### Basal-plane Drude plasma energy and degree of spin polarisation near the Fermi level in a set of crystals that contain rhodium

Here I have collected basal-plane Drude plasma energy and degree of spin polarisation near the Fermi level for 13 crystals that contain rhodium. All values were calculated with PBE, using VASP.

<table>
<tr><th>crystal</th><th>basal-plane Drude plasma energy (eV)</th><th>degree of spin polarisation (%)</th></tr>
<tr><td>CoRh (P4/mmm)</td><td>7.44</td><td>29</td></tr>
<tr><td>Co2RhIr (R-3m)</td><td>7.39</td><td>18</td></tr>
<tr><td>NiRhRu (P3m1)</td><td>7.25</td><td>7</td></tr>
<tr><td>CoRhRu2 (P-6m2)</td><td>6.93</td><td>3</td></tr>
<tr><td>Co2NiRh (R-3m)</td><td>6.75</td><td>61</td></tr>
<tr><td>Co3Rh (R-3m)</td><td>6.72</td><td>54</td></tr>
<tr><td>Co2AgRh (P3m1)</td><td>6.32</td><td>35</td></tr>
<tr><td>CoRh (P3m1)</td><td>6.31</td><td>11</td></tr>
<tr><td>Co2NiRh (P3m1)</td><td>6.21</td><td>48</td></tr>
<tr><td>FePdRh2 (P4mm)</td><td>5.94</td><td>6</td></tr>
<tr><td>FeNi2Rh (P3m1)</td><td>5.65</td><td>37</td></tr>
<tr><td>Al3Co2Rh (P4/mmm)</td><td>4.00</td><td>32</td></tr>
<tr><td>Co2RhW (P4/mmm)</td><td>3.88</td><td>17</td></tr>
</table>

Knowing the basal-plane Drude plasma energy of a crystal here says little about its degree of spin polarisation near the Fermi level.